**Results for crystals that contain molybdenum: transverse speed of sound and bulk modulus**

We calculated the transverse speed of sound and bulk modulus of 6 crystals that contain molybdenum with vdW-DF-cx, using SIESTA 5.4.2, and the results are given below.

\begin{tabular}{lrrr}
\hline
crystal & structure & transverse speed of sound (km/s) & bulk modulus (GPa) \\
\hline
HfMoN2 & P-6m2 & 3.370 & 306.93 \\
NbMo2 & Fmmm & 3.278 & 249.19 \\
ReMo2 & Fmmm & 3.128 & 314.54 \\
CoMo2 & Fmmm & 2.800 & 279.50 \\
Zn6Mo & Fm-3m & 2.617 & 113.09 \\
Cd6Mo & Fm-3m & 2.132 & 85.40 \\
\hline
\end{tabular}

Where the bulk modulus was higher, the transverse speed of sound was usually higher too. A counterexample was ReMo2 compared with HfMoN2. Its bulk modulus of 314.54 GPa exceeded the 306.93 GPa of HfMoN2, but its transverse speed of sound of 3.128 km/s was lower than the 3.370 km/s of HfMoN2. At the top of the range in bulk modulus stood ReMo2 with 314.54 GPa, and at the bottom Cd6Mo with 85.40 GPa.